**Silicon-doped crystals that contain germanium: calculated substitution energy, distance to the site's neighbours and change in volume per atom**

For 12 silicon-doped crystals that contain germanium, the substitution energy, distance to the site's neighbours and change in volume per atom were calculated with PET-OMat-S using UPET 0.3.1, and the results are given below.

\begin{tabular}{lrrrrr}
\hline
crystal & crystal structure & defect & substitution energy (eV) & mean distance to neighbours (Å) & change in volume (\%) \\
\hline
Zr5Ge3 & P6\_3/mcm & Si-doped, cell of 32 atoms & -0.03 & 2.95 & -0.27 \\
GeSb2Te4 & R-3m & Si-doped, cell of 28 atoms & 0.43 & 2.91 & -1.28 \\
ScTaGe2Te2 & P4mm & Si-doped, cell of 24 atoms & 0.02 & 2.75 & -0.55 \\
TiPdGe & P-62m & Si-doped, cell of 27 atoms & -0.37 & 2.61 & -0.50 \\
LaAl2Ge2 & P-3m1 & Si-doped, cell of 30 atoms & 0.15 & 2.53 & -0.36 \\
CdGeAsP & R3m & Si-doped, cell of 28 atoms & 0.97 & 2.52 & -1.16 \\
Ge & R-3 & Si-doped, cell of 32 atoms & 0.29 & 2.48 & -0.57 \\
CaPd2Ge2 & I4/mmm & Si-doped, −1.5\% biaxial strain in the (001) plane, cell of 25 atoms & -0.25 & 2.44 & -0.63 \\
CeCu2Ge2 & I4/mmm & Si-doped, cell of 25 atoms & -0.16 & 2.38 & -0.75 \\
MgGeN2 & Pna2\_1 & Si-doped, cell of 32 atoms & -2.31 & 1.78 & -1.38 \\
Mg2GeO4 & spinel & Si-doped, cell of 56 atoms & -2.92 & 1.69 & -0.87 \\
ZrHfGe2O8 & I-4 & Si-doped, cell of 24 atoms & -2.98 & 1.68 & -1.53 \\
\hline
\end{tabular}

Crystals with a higher substitution energy mostly have a larger distance to the site's neighbours as well, though not without exception. Against this tendency, Si-doped CdGeAsP combines a higher substitution energy than Si-doped Zr5Ge3 (0.97 eV against −0.03 eV) with a distance to the site's neighbours that is smaller (2.52 Å against 2.95 Å). A further exception is Si-doped Ge, which has a higher substitution energy than Si-doped TiPdGe (0.29 eV against −0.37 eV) but a smaller distance to the site's neighbours (2.48 Å against 2.61 Å).

Neutral defects are assumed throughout, and atoms are exchanged with the pure elements in computing their energies.